## Calculated maximum gap near the Fermi level and maximum atomic spin moment of germanium vacancies

For this exercise I calculated the maximum gap near the Fermi level and maximum atomic spin moment of 7 germanium vacancies with HSE06@PBE, running GPAW, and collected the results in the table below. All calculations start from structures relaxed with another method, r2SCAN.

```json
[
  {"crystal": "HfSi2Ge2SnN8", "crystal structure": "P1", "defect": "Ge vacancy (site 1 of 2), cell of 27 atoms", "max. gap near the Fermi level (eV)": 1.051, "max. spin moment of an atom (μB)": 0.226},
  {"crystal": "Ge3SnO8", "crystal structure": "P2", "defect": "Ge vacancy (site 1 of 3), cell of 23 atoms", "max. gap near the Fermi level (eV)": 1.568, "max. spin moment of an atom (μB)": 0.399},
  {"crystal": "YTaGe2O8", "crystal structure": "I-4m2", "defect": "Ge vacancy (site 2 of 2), cell of 35 atoms", "max. gap near the Fermi level (eV)": 2.570, "max. spin moment of an atom (μB)": 0.448},
  {"crystal": "HfGeO4", "crystal structure": "Cmmm", "defect": "Ge vacancy, cell of 23 atoms", "max. gap near the Fermi level (eV)": 2.926, "max. spin moment of an atom (μB)": 0.639},
  {"crystal": "ZrHfGe2O8", "crystal structure": "I-4", "defect": "Ge vacancy (site 1 of 2), cell of 23 atoms", "max. gap near the Fermi level (eV)": 3.387, "max. spin moment of an atom (μB)": 0.449},
  {"crystal": "Si2GeO6", "crystal structure": "C2", "defect": "Ge vacancy, cell of 35 atoms", "max. gap near the Fermi level (eV)": 3.418, "max. spin moment of an atom (μB)": 0.549},
  {"crystal": "SiGe3O8", "crystal structure": "C2", "defect": "Ge vacancy (site 2 of 2), cell of 23 atoms", "max. gap near the Fermi level (eV)": 4.923, "max. spin moment of an atom (μB)": 0.582}
]
```

Crystals with a larger maximum gap near the Fermi level mostly have a larger maximum atomic spin moment as well. Not every pair fits. The maximum atomic spin moment of the Ge vacancy in Si2GeO6 is smaller than that of the Ge vacancy in HfGeO4 (0.549 μB against 0.639 μB), although the maximum gap near the Fermi level of the Ge vacancy in Si2GeO6 is larger (3.418 eV against 2.926 eV). Of all entries, the Ge vacancy in HfGeO4 has the largest maximum atomic spin moment, at 0.639 μB, and the Ge vacancy in HfSi2Ge2SnN8 the smallest, at 0.226 μB.